The elastic constant C12, elastic constant C13, elastic constant C44 and mean nearest-neighbour distance of 12 crystals of four elements are collected here. Each value is the result of a calculation with PET-OMat-S in UPET.

| crystal | C12 (GPa) | C13 (GPa) | C44 (GPa) | mean nearest-neighbour distance (Å) |
|---|---|---|---|---|
| Ti2CrMo5N8 (P3m1) | 176.18 | 185.60 | 186 | 2.126 |
| HfTi2C2N (I4mm) | 136.67 | 114.07 | 164 | 2.131 |
| ZrNb4AlN6 (P3m1) | 171.80 | 219.05 | 161 | 2.183 |
| TaFeNiPt (P4mm) | 109.22 | 161.28 | 115 | 2.606 |
| Mn2CoAuSb2 (R3m) | 72.98 | 70.17 | 39 | 2.549 |
| CoCuPdSn (P3m1) | 103.79 | 75.89 | 29 | 2.466 |
| Sr2CrAuO4 (P4/mmm) | 109.67 | 30.06 | 23 | 2.246 |
| YMgBiSb (P4/nmm) | 43.96 | 26.01 | 22 | 3.111 |
| HgSiPN (P3m1) | 52.58 | 54.51 | 19 | 2.000 |
| Zn3Cd2Te2S3 (R3m) | 34.74 | 32.18 | 19 | 2.518 |
| Cs2ZrZn3F12 (R-3m) | 32.07 | 21.91 | 17 | 2.138 |
| SnPb3Te2S2 (P4/mmm) | 50.03 | 15.79 | 12 | 3.122 |

There is a broad trend in the table. A higher elastic constant C44 tends to go with a higher elastic constant C13, though not in every case. Compare Sr2CrAuO4 with HgSiPN. With 23 GPa against 19 GPa, Sr2CrAuO4 has the higher elastic constant C44. Its elastic constant C13, however, is lower, at 30.06 GPa against 54.51 GPa. Compare HfTi2C2N and ZrNb4AlN6. Their elastic constants C44 nearly match at 164 GPa and 161 GPa, while their elastic constants C13 are 114.07 GPa and 219.05 GPa. Whether all of these crystals can be made is not answered by such calculations. Some exist only on paper.